Densities of states near the Fermi level in a set of crystals of space group P-6m2 that contain ruthenium

For 7 crystals of space group P-6m2 that contain ruthenium, the table gives the densities of states near the Fermi level. These values come from calculations with WC, carried out in FLEUR. The structures used here were not relaxed with the same method. They had been relaxed earlier with PBE. The mean atomic mass comes straight from the formula and is not an outcome of the calculations.

| crystal | DOS within 0.2 eV of the Fermi level (states/eV per atom) | mean atomic mass (u) |
|---|---|---|
| CoNiRu2 | 1.469 | 79.94 |
| NiRu2Mo | 1.407 | 89.20 |
| NiPtRu2 | 1.336 | 113.98 |
| Ni2CuRu | 1.125 | 70.50 |
| Co6RuW | 1.114 | 79.81 |
| NiIrRu2 | 1.112 | 113.26 |
| Ru6WMo | 1.044 | 110.78 |

The highest density of states near the Fermi level in the table belongs to CoNiRu2, at 1.469 states/eV per atom, and the lowest to Ru6WMo, at 1.044 states/eV per atom. If we set the density of states near the Fermi level against the mean atomic mass, no clear pattern emerges for these crystals.